### Calculated gap between filled and empty levels and substitution energy for boron-doped crystals that contain nitrogen

The table below gives the gap between filled and empty levels and substitution energy of 8 boron-doped crystals that contain nitrogen, as calculated with PBE in Quantum ESPRESSO.

| crystal | crystal structure | defect | gap between filled and empty levels (eV) | substitution energy (eV) |
|---|---|---|---|---|
| GaInN2 | P3m1 | B-doped, cell of 36 atoms | 0.242 | 1.3 |
| Si3GeSn2N8 | Imm2 | B-doped, cell of 28 atoms | 0.000 | 2.5 |
| Al2GaN3 | P3m1 | B-doped, cell of 48 atoms | 2.959 | 0.3 |
| Si5GeN8 | I-4 | B-doped, cell of 28 atoms | 0.000 | 2.5 |
| Si2N2O | Cmc2_1 | B-doped, cell of 30 atoms | 0.044 | 3.0 |
| GaAlN2 | Pmc2_1 | B-doped, cell of 32 atoms | 3.005 | 0.3 |
| Si3Ge3N8 | R3 | B-doped, cell of 28 atoms | 0.000 | 2.7 |
| Si3N4 | Fd-3m | B-doped, cell of 28 atoms | 0.000 | 3.3 |

- The gap between filled and empty levels and the substitution energy broadly run in opposite directions: the crystals with a larger gap between filled and empty levels mostly have a lower substitution energy.
- An exception is seen with B-doped Si2N2O and B-doped Si3GeSn2N8: B-doped Si2N2O has the larger gap between filled and empty levels (0.044 eV against 0.000 eV), yet its substitution energy (3.0 eV) is higher than that of B-doped Si3GeSn2N8 (2.5 eV).
- For the 5 crystals that contain silicon, the mean substitution energy is 2.8 eV. For the remaining ones, it is 0.6 eV.

The energies listed are for neutral defects, where atoms are exchanged with the pure elements.